# Results for point defects in crystals that contain aluminium: maximum atomic spin moment and density of states near the Fermi level

The table below lists the maximum atomic spin moment and density of states near the Fermi level of 8 point defects in crystals that contain aluminium, calculated with LDA in VASP. The geometries used here were obtained from an earlier relaxation with r2SCAN.

```
crystal    crystal structure                            defect  max. spin moment of an atom (μB)  DOS within 0.4 eV of the Fermi level (states/eV per atom)
AlNi7                  Fm-3m        Cd-doped, cell of 32 atoms                             0.413                                                       1.39
Mn3Al10             P6_3/mmc        Ga-doped, cell of 26 atoms                             0.775                                                       0.60
TaAlCo2              Heusler         V-doped, cell of 32 atoms                             0.787                                                       0.79
NbAlCo2              Heusler  H interstitial, cell of 33 atoms                             0.859                                                       0.78
Sr2AlMoO6              Fm-3m       O vacancy, cell of 39 atoms                             1.534                                                       0.43
MnAlGe                P4/nmm        Ni-doped, cell of 24 atoms                             1.959                                                       0.56
AlFe3                  Fm-3m        Hg-doped, cell of 32 atoms                             2.387                                                       1.12
Nb4Al3                P6/mmm        Cr-doped, cell of 28 atoms                             2.696                                                       0.80
```

In terms of density of states near the Fermi level, the extremes are Cd-doped AlNi7 (1.39 states/eV per atom) and the O vacancy in Sr2AlMoO6 (0.43 states/eV per atom). In this table, the maximum atomic spin moment and the density of states near the Fermi level show no clear relationship.